Computed elastic constant C11, formation energy, minimum optical phonon frequency and maximum zone-centre phonon frequency without LO shift of crystals that contain germanium

This table collects calculated elastic constant C11, formation energy, minimum optical phonon frequency and maximum zone-centre phonon frequency without LO shift for 10 crystals that contain germanium. The method throughout is PBEsol, and the program is the unnamed code.

```
crystal     structure  C11 (GPa)  formation energy (eV/atom)  min. optical phonon at Γ (cm⁻¹)  max. phonon at Γ, no LO shift (cm⁻¹)
Si13Ge             R3     180.49                       0.002                           131.18                                 504.5
VMo4Si2Ge      I4/mcm     414.87                      -0.420                           130.11                                 409.9
Ru4SiGe3           R3     349.51                      -0.406                           126.53                                 409.9
HfGeS4         I4_1/a     177.99                      -0.858                            82.75                                 397.4
Sr6SiGeO2      P4/mmm     108.58                      -1.420                            54.42                                 375.0
Ge11Sn           P3m1     121.43                       0.038                            34.00                                 278.5
Ga4GeSb2Se      I-42m      81.42                      -0.171                            54.65                                 257.9
HfTaGe         I4/mmm     213.08                      -0.621                            91.09                                 238.9
Ge3TeSeS         P3m1     115.24                      -0.192                            53.05                                 226.5
ZnGeSb2         I-42d      77.78                       0.027                            47.62                                 222.1
```

- The highest elastic constant C11 in the table belongs to VMo4Si2Ge (414.87 GPa). The lowest elastic constant C11 belongs to ZnGeSb2 (77.78 GPa).
- Broadly, the elastic constant C11 follows the minimum optical phonon frequency: a higher minimum optical phonon frequency mostly goes with a higher elastic constant C11.
- Ga4GeSb2Se and Ge11Sn show an exception. The minimum optical phonon frequency is higher for Ga4GeSb2Se (54.65 cm⁻¹, against 34.00 cm⁻¹ for Ge11Sn), yet the elastic constant C11 of Ga4GeSb2Se is lower: 81.42 GPa against 121.43 GPa.
- Comparing Si13Ge with Ru4SiGe3 gives one more exception: Si13Ge has a higher minimum optical phonon frequency, 131.18 cm⁻¹ against 126.53 cm⁻¹, yet a lower elastic constant C11, 180.49 GPa against 349.51 GPa.
- Of the crystals listed, 4 contain silicon. Their mean elastic constant C11 is 263.36 GPa, while that of the others is 131.16 GPa.

The calculations say nothing about whether each of these crystals can actually be made, and some of them exist only on paper.